Ionisation energy and band gap of sheets that contain hafnium

The table below lists the ionisation energy and band gap of 7 sheets that contain hafnium, as calculated with LDA in GPAW 26.7.0 with local orbitals. The calculations use structures that had previously been relaxed with PBE+D3(BJ).

```
crystal           form  ionisation energy (eV)  band gap (eV)
HfO2          3 layers                    8.39            4.5
HfS2      single layer                    6.49            1.0
Hf2TiS6   single layer                    6.28            0.4
HfSe2     single layer                    5.63            0.3
HfSeS         3 layers                    5.87            0.3
ZrHfSe3S      2 layers                    5.81            0.2
ZrHfSe4   single layer                    5.63            0.2
```

For the 4 crystals that contain selenium, the band gap averages 0.2 eV, against 2.0 eV for the other crystals. As the ionisation energy increases, the band gap mostly increases too. ZrHfSe3S and HfSe2 form an exception: with ionisation energy values of 5.81 eV and 5.63 eV, the band gap of ZrHfSe3S (0.2 eV) is smaller than that of HfSe2 (0.3 eV).